## Computed mean nearest-neighbour distances for crystals of space group P6_3mc

For 16 crystals of space group P6_3mc, the mean nearest-neighbour distances were calculated with WC, using SIESTA 5.4.2, and are collected in the table. The mean atomic mass is not a calculated result. It follows directly from the chemical formula.

```
crystal,mean nearest-neighbour distance (Å),mean atomic mass (u)
TiSiC2,1.94,25
SiC,1.90,20
ZrSiC2,1.98,36
ZnHgS2,2.40,83
TiAlWC,2.27,68
TiGeO4,1.76,31
MoSn,2.65,107
NbGaC2,2.03,47
HfSiC2,1.96,58
Zn3SeS2,2.35,57
ZnS,2.32,49
TiSn,2.72,83
AlGa2N3,1.93,35
HgS,2.57,116
CdS,2.54,72
LuAuSn,2.82,164
```

The largest mean nearest-neighbour distance in the table is found for LuAuSn (2.82 Å), the smallest for TiGeO4 (1.76 Å). Crystals with a higher mean atomic mass mostly have a larger mean nearest-neighbour distance as well. One exception is given by TiAlWC and Zn3SeS2, with values of mean atomic mass of 68 u and 57 u and values of mean nearest-neighbour distance of 2.27 Å and 2.35 Å. Here the crystal with the higher mean atomic mass, TiAlWC, has the smaller mean nearest-neighbour distance. Against the tendency as well, a mean nearest-neighbour distance of 1.96 Å is computed for HfSiC2, which is smaller than the 2.03 Å of NbGaC2, although the mean atomic mass of HfSiC2 (58 u) is higher than that of NbGaC2 (47 u). The mean nearest-neighbour distance increases steadily down the group in the series ZnS 2.32 Å, CdS 2.54 Å, HgS 2.57 Å, in which only one element is varied.